# Films that contain hafnium: surface energy, work function and mean nearest-neighbour distance

The table below gives the surface energy, work function and mean nearest-neighbour distance of 11 films that contain hafnium. All values were obtained from PBEsol calculations carried out in Quantum ESPRESSO.

```
crystal,crystal structure,film,surface energy (J/m²),work function (eV),mean nearest-neighbour distance (Å)
Hf4CN2(100),I-4m2,9.0 Å,1.76,3.1,2.1936
HfTaC2(110),P4/mmm,6.8 Å,1.80,3.4,2.2037
HfTiSi4(001),P2/c,9.0 Å,2.00,4.7,2.5106
HfPdSi(001),Pnma,3.8 Å,2.42,3.7,2.4671
HfTiSi2(010),Pmc2_1,15.3 Å,2.62,4.0,2.5014
HfCo2Si2(100),I4/mmm,3.7 Å,2.63,4.8,2.3028
HfSi(100),Pnma,13.7 Å,2.71,2.8,2.5471
HfCoW(110),Fmmm,6.4 Å,2.82,4.4,2.5106
ZrHfN2(11-20),P-6m2,9.4 Å,2.83,3.9,2.1705
Zr2HfN3(001),Immm,4.8 Å,2.91,3.2,2.1980
Hf4C3N(11-20),R-3m,8.1 Å,3.73,3.6,2.1980
```

Within this set, the work function does not vary with the mean nearest-neighbour distance in any systematic way.